**Table of mean nearest-neighbour distance, band gap and formation energy for crystals of space group P-42m**

The mean nearest-neighbour distance, band gap and formation energy of 7 crystals of space group P-42m are given in the table. All of them were obtained from calculations with PBEsol in GPAW.

| crystal | mean nearest-neighbour distance (Å) | band gap (eV) | formation energy (eV/atom) |
|---|---|---|---|
| Ga5CuSe8 | 2.41 | 0.44 | −0.5367 |
| Si14GePb | 2.38 | 0.00 | 0.0851 |
| Mg3Cd3As4 | 2.68 | 0.00 | −0.1552 |
| In4AsP2N | 2.36 | 0.00 | −0.0521 |
| TaCuAg2Se4 | 2.46 | 1.45 | −0.4138 |
| Mg2CdCu3P4 | 2.40 | 0.00 | −0.0982 |
| Li2AuAsS4 | 2.30 | 0.28 | −0.4976 |

On the whole, the formation energy goes down as the band gap goes up: where the band gap is larger, the formation energy is mostly lower. The tendency does not hold for TaCuAg2Se4 and Ga5CuSe8. Although TaCuAg2Se4 has a larger band gap (1.45 eV against 0.44 eV), its formation energy (−0.4138 eV/atom) is higher than that of Ga5CuSe8 (−0.5367 eV/atom). The formation energy is highest for Si14GePb (0.0851 eV/atom) and lowest for Ga5CuSe8 (−0.5367 eV/atom). With PBEsol, calculated band gaps are usually smaller than measured ones.